Computed effective electron mass, minimum direct gap and effective hole mass across crystals that contain oxygen

All values below come from r2SCAN calculations in VASP and give the effective electron mass, minimum direct gap and effective hole mass of 10 crystals that contain oxygen.

| crystal | electron mass (mₑ) | minimum direct gap (eV) | hole mass (mₑ) |
|---|---|---|---|
| MgZnCd2O4 (Cmc2_1) | 0.2 | 1.01 | 0.66 |
| MgZn3O4 (Cm) | 0.2 | 1.81 | 0.81 |
| LaAl2SbO6 (I-42m) | 0.3 | 2.23 | 0.97 |
| ZrSn2Pb3O9 (P4/mmm) | 0.4 | 3.12 | 1.66 |
| GeO2 (Pccn) | 0.4 | 3.94 | 2.81 |
| HfGeO4 (I-4m2) | 0.5 | 4.02 | 3.40 |
| LaCdPO (R-3m) | 0.6 | 1.69 | 0.47 |
| Ta2O5 (Pmm2) | 0.6 | 3.14 | 1.81 |
| ZrHf2TiO8 (R3m) | 2.7 | 2.46 | 0.75 |
| Zr3TiO8 (I-42m) | 2.8 | 3.97 | 1.69 |

The largest minimum direct gap belongs to HfGeO4 (4.02 eV), the smallest to MgZnCd2O4 (1.01 eV). Crystals with a larger effective hole mass tend to have a larger minimum direct gap as well. Compare MgZnCd2O4 with LaCdPO: the effective hole mass of MgZnCd2O4 is larger at 0.66 mₑ (against 0.47 mₑ), but its minimum direct gap of 1.01 eV is smaller than the 1.69 eV of LaCdPO.